**Results for crystals of space group I4/mmm that contain nitrogen: transverse speed of sound, longitudinal speed of sound and elastic constant C12**

We report the calculated transverse speed of sound, longitudinal speed of sound and elastic constant C12 of 6 crystals of space group I4/mmm that contain nitrogen. All values come from PBE runs in Quantum ESPRESSO.

| crystal | transverse speed of sound (km/s) | longitudinal speed of sound (km/s) | C12 (GPa) |
|---|---|---|---|
| Sc2AlN3 | 6.13 | 9.955 | 53 |
| Sc4AlN5 | 6.10 | 9.882 | 63 |
| YSc2N3 | 5.31 | 8.625 | 76 |
| Sc2GaN3 | 5.15 | 8.587 | 54 |
| Sc2InN3 | 4.64 | 7.810 | 69 |
| YSc2InN4 | 4.47 | 7.574 | 98 |

A higher elastic constant C12 mostly goes with a lower transverse speed of sound. The trend does not hold for Sc4AlN5 and Sc2GaN3. Although the elastic constant C12 of Sc4AlN5 is higher (63 GPa versus 54 GPa), its transverse speed of sound, 6.10 km/s, is higher than that of Sc2GaN3, 5.15 km/s. Along the series Sc2AlN3 53 GPa, Sc2GaN3 54 GPa, Sc2InN3 69 GPa, where one element moves down its group, the elastic constant C12 rises at each step.